## Calculated minimum direct gaps of crystals of space group Cc

For 7 crystals of space group Cc, the minimum direct gaps were calculated with HSE06, using VASP, and are given below. Before these calculations, all structures had been relaxed with r2SCAN. Unlike the other columns, the mean atomic mass followed directly from the chemical formula.

| crystal | minimum direct gap (eV) | mean atomic mass (u) |
|---|---|---|
| HfGeN2O | 4.8 | 59.03 |
| Hf2N2O | 3.6 | 80.20 |
| Zr2N2O | 3.2 | 45.29 |
| Ti2N2O | 2.5 | 27.95 |
| MgCd2Se3 | 2.2 | 81.01 |
| Si3GeC2 | 0.8 | 30.15 |
| CuGe2As3 | 0.2 | 72.26 |

Within this table, no clear connection was found between the minimum direct gap of a crystal and its mean atomic mass. The minimum direct gap increased at every step down the group in the series Ti2N2O 2.5 eV, Zr2N2O 3.2 eV, Hf2N2O 3.6 eV.